Project table of point defects in crystals that contain oxygen with gap between filled and empty levels and change in volume per atom

What follows are 13 point defects in crystals that contain oxygen with their gap between filled and empty levels and change in volume per atom. Every value comes from our own HISS calculations in the unnamed code.

| crystal | crystal structure | defect | gap between filled and empty levels (eV) | change in volume (%) |
|---|---|---|---|---|
| Li2O | Pnma | 25% P | 0.000 | 26.6 |
| MgWO4 | P2/c | Se-doped, cell of 24 atoms | 3.435 | 12.9 |
| Sr2TiO4 | I4/mmm | 5% Se | 3.467 | 4.4 |
| Ta2O5 | Pmmn | 25% Y | 3.772 | 4.3 |
| GeO2 | rutile | 6.25% Se | 3.943 | 1.5 |
| NbAlO4 | C2/m | 25% Ga | 6.043 | 1.4 |
| Bi2SeO2 | I4/mmm | As-doped, cell of 45 atoms | 1.822 | 0.9 |
| HfO2 | P4_2/nmc | 6.25% Co | 3.368 | 0.8 |
| NbGaO4 | P2/c | V-doped, cell of 48 atoms | 4.926 | -1.0 |
| LiNbO2 | P6_3/mmc | V-doped, cell of 32 atoms | 2.078 | -1.7 |
| BaO | NiAs type | Ca-doped, cell of 36 atoms | 4.480 | -1.7 |
| In2Si2O7 | C2/m | Ga-doped, cell of 44 atoms | 6.000 | -1.9 |
| SrWO4 | I4_1/a | Sc-doped, cell of 24 atoms | 1.910 | -9.9 |

In this table, the change in volume per atom and the gap between filled and empty levels show no clear relation to each other. No crystal in the table has a change in volume per atom above that of Li2O with 25% P (26.6 %) or below that of Sc-doped SrWO4 (-9.9 %).